The table below lists the maximum zone-centre phonon frequency without LO shift and elastic constant C44 of 16 crystals of space group I4_1md, and every value in it was calculated with PBEsol in VASP.

```
crystal  max. phonon at Γ, no LO shift (cm⁻¹)  C44 (GPa)
MoP                                    438.31      111.3
TaN                                    599.41      249.8
BaAlGe                                 295.33       36.3
CaPdTe                                 208.93       11.2
TiMoN                                  636.92       91.9
LaAlSi                                 426.14       68.0
IrSnO4                                 762.21       90.2
BaPdTe                                 168.05       21.1
SiCO4                                 2429.52      113.0
LaAlGe                                 358.07       61.8
MoAs                                   293.94       83.4
SrPdTe                                 182.71       18.3
SnSiO4                                 854.91       97.1
YAlGe                                  403.19       56.5
WP                                     449.81      115.0
WAs                                    279.59       80.5
```

Reading down the column, we find that the elastic constant C44 is highest for TaN, at 249.8 GPa, and lowest for CaPdTe, at 11.2 GPa. There is a clear trend between the elastic constant C44 and the maximum zone-centre phonon frequency without LO shift. On the whole, the crystals with a higher elastic constant C44 also show a higher maximum zone-centre phonon frequency without LO shift.

We should not expect the rule to hold for every pair. For MoP and IrSnO4, the elastic constant C44 values are 111.3 GPa and 90.2 GPa, so MoP has the higher one, but the maximum zone-centre phonon frequency without LO shift values are 438.31 cm⁻¹ and 762.21 cm⁻¹, and the maximum zone-centre phonon frequency without LO shift of MoP is lower. Another case worth looking at is TaN, whose elastic constant C44 of 249.8 GPa is higher than the 97.1 GPa of SnSiO4, while its maximum zone-centre phonon frequency without LO shift of 599.41 cm⁻¹ is nevertheless lower than the 854.91 cm⁻¹ we find for SnSiO4. Averaged over the 3 crystals that contain palladium, the elastic constant C44 is 16.9 GPa. For all the other crystals, the average is 96.5 GPa. The elastic constant C44 of SiCO4 (113.0 GPa) is almost equal to that of WP (115.0 GPa), and yet their values of maximum zone-centre phonon frequency without LO shift are clearly apart: 2429.52 cm⁻¹ for SiCO4 and 449.81 cm⁻¹ for WP.